Using PBEsol in GPAW 26.7.0, we calculate the degree of spin polarisation near the Fermi level and formation energy for each of 8 crystals that contain chromium. The table shows the values.

| crystal | structure | degree of spin polarisation (%) | formation energy (eV/atom) |
|---|---|---|---|
| CrPtO2 | R-3m | 2 | -1.332 |
| Cr2MoN3 | P-3m1 | 52 | -0.419 |
| TiCr3O6 | R3 | 100 | -2.230 |
| CrCuTe2 | P-4m2 | 100 | 0.110 |
| CrPb2 | P6_422 | 4 | 0.574 |
| CrFeB2 | Pmc2_1 | 11 | -0.464 |
| CrMoGe2S2 | P2/m | 15 | -0.168 |
| Cr2Se3 | R-3 | 92 | -0.504 |

Sorting by degree of spin polarisation near the Fermi level leaves the formation energy without a clear pattern.